### Longitudinal speed of sound and elastic constant C44 of crystals that contain lead

This entry recorded the longitudinal speed of sound and elastic constant C44 of 6 crystals that contain lead. All values were calculated at the SevenNet-l3i5 level with SevenNet 0.13.0.

\begin{tabular}{lrrr}
\hline
crystal & structure & longitudinal speed of sound (km/s) & C44 (GPa) \\
\hline
NbPbO3 & cubic perovskite & 5.5 & 43.5 \\
Ba2SnPbO6 & P4/mmm & 5.3 & 66.2 \\
HfTiPb2O6 & Fm-3m & 5.2 & 42.5 \\
PbBiO3 & cubic perovskite & 4.3 & 27.0 \\
MgCdPb2As4 & I-4 & 3.4 & 15.2 \\
GePb & zinc blende & 2.3 & 2.6 \\
\hline
\end{tabular}

Crystals with a higher elastic constant C44 tended to have a higher longitudinal speed of sound as well. An exception was Ba2SnPbO6: its elastic constant C44 of 66.2 GPa was higher than the 43.5 GPa of NbPbO3, yet its longitudinal speed of sound, 5.3 km/s, was lower than that of NbPbO3, 5.5 km/s. No crystal in the table exceeded Ba2SnPbO6 in elastic constant C44, which came to 66.2 GPa, and none fell below GePb, at 2.6 GPa.